# Crystals of space group R-3m and their calculated elastic constant C12 and band gap

The elastic constant C12 and band gap of the 10 crystals of space group R-3m in the following table are calculated values, obtained with PBE as implemented in VASP.

```
crystal  C12 (GPa)  band gap (eV)
FeO         115.91           0.00
Hg2TeS       46.64           0.00
HfGeN2       78.92           0.22
MnS          46.82           0.71
MnO         128.37           0.88
LiYS2        31.62           1.95
NaYS2        27.70           2.31
KYS2         24.37           2.36
RbLaCl4      20.04           4.04
NaBiF4       44.61           4.47
```

The band gap and the elastic constant C12 tend to move in opposite directions: where the band gap is larger, the elastic constant C12 is mostly lower. MnO and Hg2TeS go against this: MnO has the larger band gap of the two (0.88 eV against 0.00 eV), yet its elastic constant C12 is higher (128.37 GPa against 46.64 GPa). Among the entries, MnO has the highest elastic constant C12 at 128.37 GPa, while RbLaCl4 has the lowest, at 20.04 GPa.